### Defect formation energy, maximum shift of a host atom and outward shift of the neighbours of point defects in crystals that contain gallium: calculated values

For 12 point defects in crystals that contain gallium, the defect formation energy, maximum shift of a host atom and outward shift of the neighbours given here were obtained from calculations with PBEsol, performed in VASP 6.6.1.

```
crystal       crystal structure                                             defect  defect formation energy (eV)  max. shift of a host atom (Å)  mean outward shift of neighbours (Å)
Ga2InAs2N                  P3m1        As vacancy (next to 4 Ga), cell of 23 atoms                          2.53                            0.7                                −0.153
Ga5SbAsP3                   R3m          P vacancy (site 3 of 3), cell of 29 atoms                          2.97                            0.5                                −0.357
GaIn2Sb3                   P3m1         In vacancy (site 1 of 2), cell of 23 atoms                          2.11                            0.5                                −0.449
Al2Ga3P5                    R3m          P vacancy (site 2 of 5), cell of 29 atoms                          4.00                            0.3                                −0.235
YSc4GaN6                   P2/m          N vacancy (site 1 of 4), cell of 23 atoms                          2.56                            0.2                                 0.068
ScGaIn2N4                  P3m1                In-on-Ga antisite, cell of 32 atoms                          0.69                            0.1                                 0.137
GaIn3Sb3As                 Pmm2  In-on-Sb antisite (site 2 of 3), cell of 32 atoms                          1.19                            0.1                                −0.026
LiGa2Pd                 Heusler                Pd-on-Ga antisite, cell of 32 atoms                         −0.16                            0.1                                 0.051
Ga7SbAs5P                   R3m   P-on-As antisite (site 3 of 5), cell of 42 atoms                         −0.11                            0.1                                −0.070
Ga4Sb2AsP                  P3m1                 Ga-on-P antisite, cell of 32 atoms                          1.39                            0.1                                 0.002
AlGaIn4As2P4               C222                 As-on-P antisite, cell of 24 atoms                          0.11                            0.1                                 0.059
Al2GaIn3N6                 P3m1  Ga-on-Al antisite (site 1 of 2), cell of 36 atoms                          1.63                            0.1                                 0.050
```

As a rule, though with some deviations, the crystals whose maximum shift of a host atom is larger are also those whose defect formation energy is higher. The As vacancy in Ga2InAs2N and the P vacancy in Al2Ga3P5 do not follow the tendency. The maximum shift of a host atom is 0.7 Å for the As vacancy in Ga2InAs2N and 0.3 Å for the P vacancy in Al2Ga3P5, so larger for the As vacancy in Ga2InAs2N, while the defect formation energy of the As vacancy in Ga2InAs2N (2.53 eV) is lower than that of the P vacancy in Al2Ga3P5 (4.00 eV). Among the crystals in the table, the P vacancy in Al2Ga3P5 has the highest defect formation energy, at 4.00 eV, and the Pd-on-Ga antisite in LiGa2Pd has the lowest defect formation energy, at −0.16 eV. All defects considered are neutral, with energies given relative to the pure elements as the source and sink of atoms.